# Calculated values of substitution energy and maximum gap near the Fermi level for sodium-doped crystals that contain oxygen

For 7 sodium-doped crystals that contain oxygen, the substitution energy and maximum gap near the Fermi level were calculated with PBE, using Quantum ESPRESSO 7.5, and are given in the following table.

| crystal | crystal structure | defect | substitution energy (eV) | max. gap near the Fermi level (eV) |
|---|---|---|---|---|
| Sr2LaFeO6 | R-3 | Na-doped, cell of 30 atoms | 4.1 | 0.682 |
| LiCuO | I4/mmm | Na-doped, cell of 36 atoms | 1.0 | 1.454 |
| Li2HfWO6 | R3 | Na-doped, cell of 40 atoms | 0.8 | 2.985 |
| Mg2Al3GaO8 | C2/m | Na-doped, cell of 28 atoms | 4.9 | 3.370 |
| Li2TaNbO6 | R3 | Na-doped, cell of 40 atoms | 0.7 | 3.436 |
| MgAlGaO4 | Imma | Na-doped, cell of 28 atoms | 4.6 | 3.436 |
| Mg4SiGeO8 | Ima2 | Na-doped, cell of 28 atoms | 4.4 | 3.629 |

For the crystals in the table, the maximum gap near the Fermi level does not follow the substitution energy in any evident way. The defect energies are for neutral defects, with atoms exchanged with the pure elements.